### Crystals of three elements: calculated band gaps

Here we look at 12 crystals of three elements. Their band gaps, given in the table, come from calculations with WC carried out in ABINIT 10.8.3. The crystal structures used here had been relaxed beforehand with another method, PBEsol. Unlike the other columns, the mean atomic mass needs no calculation of this kind, since it follows from the formula.

| crystal | mean atomic mass (u) | band gap (eV) |
|---|---|---|
| Mg3H3N (Pm-3m) | 12.8 | 3.153 |
| MgAl2O4 (spinel) | 20.3 | 5.201 |
| ZrSi2O6 (C222) | 27.0 | 5.187 |
| MgZnO2 (R3m) | 30.4 | 1.657 |
| GaAlP2 (P3m1) | 39.7 | 1.389 |
| TiAl2Cu (P-6m2) | 41.3 | 0.000 |
| AlInP2 (P-4m2) | 50.9 | 1.491 |
| WSiC2 (Pmn2_1) | 59.0 | 0.000 |
| Mg2TeSe (Pmn2_1) | 63.8 | 1.882 |
| HfWO4 (Pc) | 71.1 | 0.000 |
| AlInAs2 (P-4m2) | 72.9 | 0.597 |
| LiGa2Pt (Heusler) | 85.4 | 0.000 |

Averaging the band gap over the 4 crystals that contain oxygen gives 3.011 eV, compared with 1.064 eV for the rest. As a rule, though not without exceptions, a larger band gap goes together with a lower mean atomic mass in this table.

A case that runs against it is Mg2TeSe, whose band gap of 1.882 eV exceeds the 1.389 eV of GaAlP2, while its mean atomic mass of 63.8 u is higher than the value for GaAlP2, 39.7 u. Likewise, AlInAs2 has a larger band gap than TiAl2Cu (0.597 eV versus 0.000 eV), but its mean atomic mass is higher, with 72.9 u for AlInAs2 compared with 41.3 u for TiAl2Cu.